## Minimum direct gap, energy above the bulk and effective hole mass of sheets that contain selenium

The following table gives the minimum direct gap, energy above the bulk and effective hole mass of 12 sheets that contain selenium, as calculated with r2SCAN+rVV10 in VASP 6.6.1.

```
crystal               form  minimum direct gap (eV)  energy above the bulk (J/m²)  hole mass (mₑ)
SnSe          single layer                      1.5                          0.50            0.19
SnSe2             2 layers                      1.3                          0.28            0.33
Ge2Sb4Te5Se3  single layer                      0.9                          0.36            0.34
SnSeS         single layer                      1.7                          0.27            0.38
SiSeS             2 layers                      1.6                          0.30            0.40
PtSn2Se3S3    single layer                      1.5                          0.29            0.40
GeSn2Se3S3        2 layers                      0.7                          0.29            0.52
Ag2WSe4           2 layers                      1.5                          0.32            0.54
GaInSe3       single layer                      0.8                          0.31            0.57
MoTeSe        single layer                      1.4                          0.40            0.76
Mo2SeS3           3 layers                      1.6                          0.38            0.88
MoSe2             4 layers                      1.4                          0.37            0.96
```

The minimum direct gap did not follow the effective hole mass in any recognizable way among these crystals. The largest minimum direct gap in the table was found for SnSeS (1.7 eV), the smallest for GeSn2Se3S3 (0.7 eV).